**Computed band gaps of crystals of three elements**

The table holds calculated band gaps. It covers 8 crystals of three elements. The method is evGW@r2SCAN, and the program is VASP 6.6.1. The structures used here come from an earlier relaxation with PBEsol. The column of mean atomic mass comes from the chemical formula alone.

```
crystal           mean atomic mass (u)  band gap (eV)
ScCrO3 (R3c)                     28.99           5.39
ScTaO4 (Cmmm)                    48.32           4.76
CrSbO3 (R3c)                     44.35           4.46
Hf2N2O (I4/mmm)                  80.20           3.47
KTlO (C2/m)                      86.49           2.44
Ga2HgSe2 (R-3m)                  99.60           2.04
ZnCd3Te4 (P-43m)                114.13           2.01
MgGeAs2 (I-42d)                  61.69           1.89
```

The band gap ranges from 1.89 eV for MgGeAs2 to 5.39 eV for ScCrO3. A larger band gap tends to go with a lower mean atomic mass. Compare KTlO with MgGeAs2. The band gap of KTlO, 2.44 eV, is larger than the 1.89 eV of MgGeAs2. The mean atomic mass of KTlO, 86.49 u, is higher than the 61.69 u of MgGeAs2. This goes against the tendency. For the 5 crystals that contain oxygen, the band gap averages 4.10 eV. For all others it averages 1.98 eV.